### Crystals that contain cadmium: minimum direct gaps

Below are calculated values of minimum direct gaps for 8 crystals that contain cadmium. The calculations used PBE in SIESTA 5.4.2. Structures were relaxed beforehand with PBEsol. The mean atomic mass is given for reference. It follows from the formula alone.

| crystal | mean atomic mass (u) | minimum direct gap (eV) |
|---|---|---|
| MgCd3Te2S2 (R3m) | 85 | 0.29 |
| MgSc4CdSe8 (F-43m) | 68 | 0.76 |
| CdZnS2 (R3m) | 60 | 1.58 |
| TiCd2SiO6 (Fm-3m) | 40 | 0.68 |
| Na2CdSnS4 (I-42m) | 51 | 2.23 |
| MgAl4CdO8 (F-43m) | 27 | 3.66 |
| La2CdSnO6 (P2_1/c) | 60 | 1.37 |
| BaCdBiF (P4/nmm) | 119 | 0.27 |

- Crystals with a larger minimum direct gap mostly have a lower mean atomic mass. The tendency has exceptions.
- Compare CdZnS2 with TiCd2SiO6. The minimum direct gap of CdZnS2 is larger, at 1.58 eV versus 0.68 eV. Its mean atomic mass, at 60 u versus 40 u, is higher all the same.
- The largest minimum direct gap here is 3.66 eV, for MgAl4CdO8. The smallest is 0.27 eV, for BaCdBiF.